Point defects in crystals that contain oxygen: maximum gap near the Fermi level, distance to the site's neighbours and change in volume per atom

For 9 point defects in crystals that contain oxygen, maximum gap near the Fermi level, distance to the site's neighbours and change in volume per atom as calculated with PBEsol using the unnamed code.

| crystal | crystal structure | defect | max. gap near the Fermi level (eV) | mean distance to neighbours (Å) | change in volume (%) |
|---|---|---|---|---|---|
| Al2O3 | R-3c | As-doped, cell of 40 atoms | 3.787 | 2.0947 | 2.691 |
| SrSnO3 | Pnma | Zr-doped, cell of 40 atoms | 2.449 | 2.0774 | 0.417 |
| La2ScInO6 | P2_1/c | Zr-doped, cell of 40 atoms | 3.940 | 2.1016 | 0.269 |
| RbReO4 | I4_1/a | Tc-doped, cell of 48 atoms | 3.789 | 1.7183 | -0.086 |
| Na2BiSbO4 | C2 | F-doped, cell of 32 atoms | 0.930 | 2.3476 | -0.475 |
| Y2O3 | Ia-3 | Pd-doped, cell of 40 atoms | 1.388 | 2.1823 | -1.201 |
| GdBi2ClO4 | P4/mmm | 25% Sn, −3% biaxial strain in the (001) plane | 0.445 | 2.1056 | -1.410 |
| BiFeO3 | R3c | Be-doped, cell of 40 atoms | 0.472 | 2.1452 | -1.472 |
| BaTiO3 | R3m | Y-doped, cell of 35 atoms | 2.080 | 2.7342 | -2.571 |

Crystals with a larger change in volume per atom mostly have a smaller distance to the site's neighbours. Against the trend, As-doped Al2O3 has a larger change in volume per atom than Tc-doped RbReO4, 2.691 % against -0.086 %, while its distance to the site's neighbours of 2.0947 Å is larger than the 1.7183 Å of Tc-doped RbReO4. As-doped Al2O3 tops the table in change in volume per atom with 2.691 %, and Y-doped BaTiO3 comes last with -2.571 %.